## Gap between filled and empty levels and maximum atomic spin moment for a set of point defects in crystals that contain mercury

In this exercise we examine 6 point defects in crystals that contain mercury. The table reports their gap between filled and empty levels and maximum atomic spin moment, each calculated with PBE as implemented in CP2K 2026.2.

\begin{tabular}{lrrrr}
\hline
crystal & crystal structure & defect & gap between filled and empty levels (eV) & max. spin moment of an atom (μB) \\
\hline
HgSO4 & – & Ga-doped, sheet, cell of 24 atoms & 0.42 & 0.80 \\
HgTe & P3\_121 & V-doped, cell of 24 atoms & 0.26 & 3.09 \\
HgWTeO6 & P-42\_1m & V-doped, cell of 36 atoms & 0.07 & 0.86 \\
CdHgS2 & Cm & 12.5\% Mn, +0.8\% biaxial strain in the (10-10) plane & 0.07 & 4.65 \\
Ga2HgSe4 & I-4 & 10\% Ti & 0.00 & 0.91 \\
HgCdTe2 & R3m & Cd vacancy, cell of 27 atoms & 0.00 & 0.00 \\
\hline
\end{tabular}

In this table, the gap between filled and empty levels and the maximum atomic spin moment show no clear relation to each other.